The table lists minimum optical phonon frequency, maximum zone-centre phonon frequency without LO shift and mean nearest-neighbour distance for 8 crystals of space group P2/m, calculated with MEAM in LAMMPS.

```
crystal    min. optical phonon at Γ (cm⁻¹)  max. phonon at Γ, no LO shift (cm⁻¹)  mean nearest-neighbour distance (Å)
Co5Ni                                133.5                                291.46                                 2.49
Fe2CoNi                               67.4                                299.07                                 2.44
MnFeCoNi                             115.1                                285.22                                 2.53
Mn3Co2Ni7                            107.9                                306.66                                 2.50
MnFe2Ni3                              59.9                                274.20                                 2.49
Fe7Co6Ni                              88.5                                299.74                                 2.47
Ni7Pd                                 98.3                                312.00                                 2.50
MnCo3                                -40.6                                262.83                                 2.43
```

Where the minimum optical phonon frequency is higher, the mean nearest-neighbour distance is usually larger too. The trend fails for Co5Ni against Mn3Co2Ni7. Minimum optical phonon frequency: 133.5 cm⁻¹ and 107.9 cm⁻¹. Mean nearest-neighbour distance: 2.49 Å and 2.50 Å. So Co5Ni has the higher minimum optical phonon frequency, yet its mean nearest-neighbour distance is smaller. The mean nearest-neighbour distance is largest for MnFeCoNi, at 2.53 Å, and smallest for MnCo3, at 2.43 Å.

The table lists imaginary phonon frequencies as negative numbers. Any negative value shows that this form of the structure is not stable.